VASP 6.6.1 calculations with PBE give the density and volume per atom of the 6 crystals of space group R-3m listed here. Mean atomic masses are taken from the formulas rather than computed.

<table>
<tr><th>crystal</th><th>mean atomic mass (u)</th><th>density (g/cm³)</th><th>volume per atom (Å³)</th></tr>
<tr><td>Sc3In2N5</td><td>43</td><td>5.95</td><td>12.13</td></tr>
<tr><td>W2N</td><td>127</td><td>17.21</td><td>12.28</td></tr>
<tr><td>Cu3Ir</td><td>96</td><td>12.35</td><td>12.87</td></tr>
<tr><td>AlAs</td><td>51</td><td>3.46</td><td>24.44</td></tr>
<tr><td>PtPb3S8</td><td>89</td><td>5.65</td><td>26.27</td></tr>
<tr><td>K5BrCl4</td><td>42</td><td>2.07</td><td>33.49</td></tr>
</table>

Volume per atom and density tend to move in opposite directions across the table. Compared with Sc3In2N5, W2N has a larger volume per atom, 12.28 Å³ against 12.13 Å³, but a higher density, 17.21 g/cm³ against 5.95 g/cm³. Although W2N has the larger volume per atom, it is the denser of the two. Its atoms are heavier on average, 127 u against 43 u for Sc3In2N5. Among these crystals, K5BrCl4 shows the largest volume per atom and Sc3In2N5 the smallest, with 33.49 Å³ and 12.13 Å³.